# Calculated effective hole mass and volume per atom of crystals that contain aluminium

The values below are calculated, not measured. They give the effective hole mass and volume per atom of 8 crystals that contain aluminium, from LDA runs in the unnamed plane-wave code.

```
crystal             hole mass (mₑ)  volume per atom (Å³)
LuYAl2O6 (I-42m)             1.015                 9.589
YScAl3GaN6 (C2)              0.531                 9.773
Y2ScAl3N6 (C2/m)             0.471                10.550
AlGa2N3 (P3m1)               0.636                10.776
LaHfAlPbO6 (F-43m)           0.846                11.889
AlGa2P3 (P3m1)               0.301                19.745
AlGa2As3 (P3m1)              0.143                22.083
GaAlSb2 (Cm)                 0.115                28.049
```

In most cases, a crystal with a larger effective hole mass has a smaller volume per atom. This is a tendency, not a law. Compare LaHfAlPbO6 and YScAl3GaN6: effective hole mass 0.846 mₑ and 0.531 mₑ, volume per atom 11.889 Å³ and 9.773 Å³. Here the crystal with the larger effective hole mass has the larger volume per atom, against the trend. The effective hole mass averages 0.345 mₑ over the 5 crystals that contain gallium. Over the other crystals it averages 0.777 mₑ.

A calculated result does not mean the crystal can be made. Some of the crystals here are known only on paper.